We use VASP 6.6.1 to calculate, with LDA, the density of states near the Fermi level and change in volume per atom of 10 point defects in crystals that contain tin. The table collects the results.

```
crystal	crystal structure	defect	DOS within 0.4 eV of the Fermi level (states/eV per atom)	change in volume (%)
SiGe2Sn	P3m1	Ga-doped, cell of 36 atoms	0.11	-1.53
Ge3Sn	R3m	Sb-doped, +0.5% biaxial strain in the (0001) plane, cell of 28 atoms	0.15	1.03
SiGe3Sn2	P3m1	Sb-doped, cell of 24 atoms	0.16	0.73
SnO	P4/nmm	25% Tl	0.17	0.77
NiAg5Sn2	Pmm2	25% Ge	0.32	-0.82
AuSn	NiAs type	12.5% Cu	0.35	-2.38
In3Ag3Sn2	P3m1	Zn-doped, cell of 32 atoms	0.39	-1.41
Ca3Rh4Sn13	Pm-3n	Pb-doped, cell of 40 atoms	0.39	0.20
AgAu2Sn	P-6m2	Pb-doped, cell of 32 atoms	0.46	0.54
YSn3	Cu3Au type	12.5% Hf	0.50	-0.88
```

Of all entries, Sb-doped Ge3Sn shows the largest change in volume per atom (1.03 %), while AuSn with 12.5% Cu shows the smallest change in volume per atom (−2.38 %). Knowing the change in volume per atom of a crystal in this table tells us little about its density of states near the Fermi level.